Here we compare basal-plane lattice thermal conductivity at 300 K and volume per atom for 15 crystals that contain arsenic. The values come from calculations with PET-OMat-S, run in UPET. The formula fixes the mean atomic mass. It is not an output of the calculations.

```
crystal,structure,basal-plane lattice thermal conductivity at 300 K (W/(m K)),mean atomic mass (u),volume per atom (Å³)
Al3AsP2,P-4m2,46.90,36.3,21.721
Al3AsP2,P3m1,54.33,36.3,21.728
AlBAs2,P-4m2,79.19,46.9,18.577
Al5SbAs3P,R3m,31.83,51.2,24.211
Ga3AsP2,I-4m2,36.32,57.7,21.799
Ga2InAsP2,P3m1,28.26,65.2,23.675
Al3Ga2InAs6,P3m1,21.14,65.4,24.579
BaCa2As2,P-3m1,2.63,73.5,33.511
SrZn2As2,P-3m1,4.03,73.6,23.049
AlGa2In2As5,I-4m2,17.32,77.1,25.974
Al2In3As5,I-4m2,15.28,77.3,27.030
Al2InSb2As,I-4m2,12.26,81.2,29.713
ZnSnAs2,P-4m2,16.76,83.5,26.301
Ga2SbAs,P3m1,13.55,84.0,26.923
In7As6P,R3m,17.47,91.7,29.197
```

At the top of the range is AlBAs2, with the highest basal-plane lattice thermal conductivity at 300 K: 79.19 W/(m K). At the bottom is BaCa2As2, with 2.63 W/(m K). Look at volume per atom and basal-plane lattice thermal conductivity at 300 K side by side. A larger volume per atom usually comes with a lower basal-plane lattice thermal conductivity at 300 K. Not every crystal fits. In7As6P has a larger volume per atom than SrZn2As2 (29.197 Å³ against 23.049 Å³), but a higher basal-plane lattice thermal conductivity at 300 K (17.47 W/(m K) against 4.03 W/(m K)).

Not all of these crystals may be possible to make. The calculations do not settle this, and some exist only on paper.